## Calculated formation energy and effective hole mass of crystals that contain zinc

Using PBEsol calculations run in GPAW 26.7.0, the formation energy and effective hole mass were determined for 13 crystals that contain zinc. The results are shown below.

| crystal | structure | formation energy (eV/atom) | hole mass (mₑ) |
|---|---|---|---|
| TiZnO3 | R-3c | -2.39 | 1.333 |
| ZnAl2S4 | spinel | -1.08 | 0.598 |
| MgZn5Se6 | R3 | -0.75 | 0.299 |
| Zn6Cd2SeS7 | P3m1 | -0.74 | 0.505 |
| Zn5CdSe3S3 | Cm | -0.71 | 0.320 |
| Zn2Cd4Se3S3 | Pc | -0.62 | 0.233 |
| MgZnTe2 | P6_3mc | -0.59 | 0.284 |
| LiZnPTeSe3 | P1 | -0.40 | 0.631 |
| Zn6As2PBr3 | P1 | -0.36 | 0.445 |
| ZnSe2 | Pa-3 | -0.34 | 0.344 |
| Zn2BeHgTe4 | C2 | -0.30 | 0.193 |
| Zn3Se2 | P4mm | -0.13 | 0.504 |
| Na2Zn2CS | P4mm | -0.05 | 0.855 |

Here the formation energy varies without any evident dependence on the effective hole mass. The two ends of the range in effective hole mass are marked by TiZnO3, with 1.333 mₑ, and by Zn2BeHgTe4, with 0.193 mₑ.